Crystals with the wurtzite structure: calculated elastic constant C13, lattice parameter c and elastic constant C44

Calculated values of elastic constant C13, lattice parameter c and elastic constant C44 are given below for 11 crystals with the wurtzite structure. All were obtained with LDA in CP2K.

| crystal | C13 (GPa) | c (Å) | C44 (GPa) |
|---|---|---|---|
| SiSn | 26 | 6.878 | 34.6 |
| SiGe | 29 | 6.381 | 49.2 |
| ZnTe | 30 | 6.997 | 21.2 |
| CdTe | 31 | 7.478 | 12.4 |
| GaAs | 31 | 6.533 | 36.8 |
| GaP | 38 | 6.281 | 45.3 |
| CdSe | 40 | 6.990 | 13.7 |
| ZnS | 52 | 6.161 | 30.6 |
| SiC | 52 | 5.010 | 161.2 |
| AlN | 103 | 4.940 | 119.3 |
| CuO | 157 | 5.335 | 19.9 |

The elastic constant C13 and the lattice parameter c tend to move in opposite directions, a higher elastic constant C13 usually being accompanied by a smaller lattice parameter c. One departure from this is found for CdTe compared with SiSn. The elastic constant C13 is higher for CdTe (31 GPa against 26 GPa), but the lattice parameter c is larger (7.478 Å against 6.878 Å). The largest lattice parameter c in the table is found for CdTe (7.478 Å), the smallest for AlN (4.940 Å).